Computed mean nearest-neighbour distance and surface energy of films with (010) faces that contain cobalt

This table lists the mean nearest-neighbour distance and surface energy of 21 films with (010) faces that contain cobalt, as calculated with PET-OMat-S in UPET.

| crystal | crystal structure | film | mean nearest-neighbour distance (Å) | surface energy (J/m²) |
|---|---|---|---|---|
| CoNiSiGe(010) | Pmc2_1 | 17.8 Å | 2.2946 | 1.883 |
| CoNiB2(010) | Pmc2_1 | 7.8 Å | 1.9100 | 2.151 |
| FeCo(010) | P2_1/m | 5.9 Å | 2.4008 | 2.357 |
| Fe6Co5Ni(010) | Cmmm | 11.9 Å | 2.4215 | 2.278 |
| Fe3Co(010) | Cmmm | 4.0 Å | 2.3996 | 2.426 |
| La2CoRuO6(010) | P2_1/c | 8.6 Å | 2.0622 | 1.059 |
| VCoSi(010) | Pnma | 3.6 Å | 2.2337 | 2.460 |
| MnCoP(010) | Pnma | 6.8 Å | 2.2542 | 2.090 |
| Fe5Co(010) | Cmmm | 6.0 Å | 2.4494 | 2.551 |
| CoPtSi2(010) | Pmc2_1 | 17.7 Å | 2.3016 | 1.963 |
| CoCuSi2(010) | Pmc2_1 | 5.7 Å | 2.3258 | 1.465 |
| CoNiGe2(010) | Pmc2_1 | 6.0 Å | 2.3029 | 1.766 |
| Al2CoPt2(010) | Imm2 | 5.6 Å | 2.4676 | 1.696 |
| AlCo2Ir(010) | Immm | 8.2 Å | 2.4584 | 1.916 |
| CoNiCu(010) | Imm2 | 3.6 Å | 2.4103 | 2.098 |
| MnCoSi(010) | Pnma | 7.2 Å | 2.3253 | 2.436 |
| CoNiSi2(010) | Pmn2_1 | 15.6 Å | 2.2800 | 2.352 |
| CoWP(010) | Pnma | 3.8 Å | 2.3120 | 2.251 |
| CoNiSi(010) | Pnma | 5.5 Å | 2.3008 | 2.266 |
| Fe2Co(010) | Fmmm | 6.0 Å | 2.4249 | 2.402 |
| CoPdAs(010) | Pnma | 5.5 Å | 2.3783 | 1.289 |

For this set of crystals, surface energy and mean nearest-neighbour distance vary without any clear connection.